### Table of mean nearest-neighbour distances for crystals of 5 elements

For 17 crystals of 5 elements, mean nearest-neighbour distances were calculated with SevenNet-l3i5 in SevenNet 0.13.0 and are given in the table. The mean atomic mass needed no calculation beyond the formula.

```
crystal,mean nearest-neighbour distance (Å),mean atomic mass (u)
ZnCdHg4Te3Se3 (Cm),2.71,133.32
GePb3Te2SeS (Pmm2),2.96,132.56
AlInHgSe2S2 (C2),2.41,80.64
Al2GaInSb2As2 (Pm),2.57,78.98
Ga2CuAgTe2S2 (C2),2.45,78.77
SrCaHfPbO6 (F-43m),2.24,60.94
BaLaAgTeO6 (F-43m),2.19,60.77
Ba2CaZrHf2O9 (Amm2),2.21,60.46
BaSrZrHfO6 (F-43m),2.26,59.07
Ba4TiNbSn2O12 (I4/mmm),2.22,55.98
Ba2Sr2RuMoO8 (Amm2),2.20,55.35
BaSrHfTiO6 (P4/nmm),2.18,54.73
SrCaZrHfO6 (F-43m),2.24,49.34
SiGeSnPbO8 (P2),1.90,46.22
BaLiScTeO6 (F-43m),2.12,41.28
RbSrCO3F (P-6m2),1.87,36.01
BaNa2Sr3Li2H12 (P-4m2),2.09,23.61
```

The largest mean nearest-neighbour distance was found for GePb3Te2SeS, at 2.96 Å. The smallest mean nearest-neighbour distance was that of RbSrCO3F, at 1.87 Å. In most pairs of crystals, the one with the higher mean atomic mass also had the larger mean nearest-neighbour distance. BaLaAgTeO6 and SrCaZrHfO6 did not fit the tendency. BaLaAgTeO6 had the higher mean atomic mass, 60.77 u against 49.34 u, and still the smaller mean nearest-neighbour distance, 2.19 Å against 2.24 Å.